I calculated the densities of states near the Fermi level of 10 crystals of three elements with r2SCAN, using VASP 6.6.1, and collect the results in the table below. All calculations start from structures that I relaxed previously with PBEsol. The mean atomic mass follows from the formula and does not depend on the calculations.

```
crystal           mean atomic mass (u)  DOS within 0.2 eV of the Fermi level (states/eV per atom)
YTaB4 (Pmmm)                        52                                                       0.11
InPd2Sb (Pmn2_1)                   112                                                       0.25
InCu2Au2 (P3m1)                    127                                                       0.27
Cu3AsSe4 (I-42m)                    73                                                       0.28
CrHg2Ge2 (Imm2)                    120                                                       0.29
NiAg2Sn (P4/nmm)                    98                                                       0.40
Al2CoCu (Pmc2_1)                    44                                                       0.40
Nb3CN2 (P-3m1)                      53                                                       0.44
TlCu2S2 (I4/mmm)                    79                                                       0.53
MnFe3Co2 (P-3m1)                    57                                                       0.58
```

Of the crystals in the table, MnFe3Co2 has the highest density of states near the Fermi level, 0.58 states/eV per atom, and YTaB4 has the lowest, 0.11 states/eV per atom. I see no systematic connection between the density of states near the Fermi level and the mean atomic mass in these data. With mean atomic masses of 52 u and 53 u, YTaB4 and Nb3CN2 are almost alike in this respect. Their densities of states near the Fermi level, however, are distinctly different: 0.11 states/eV per atom and 0.44 states/eV per atom.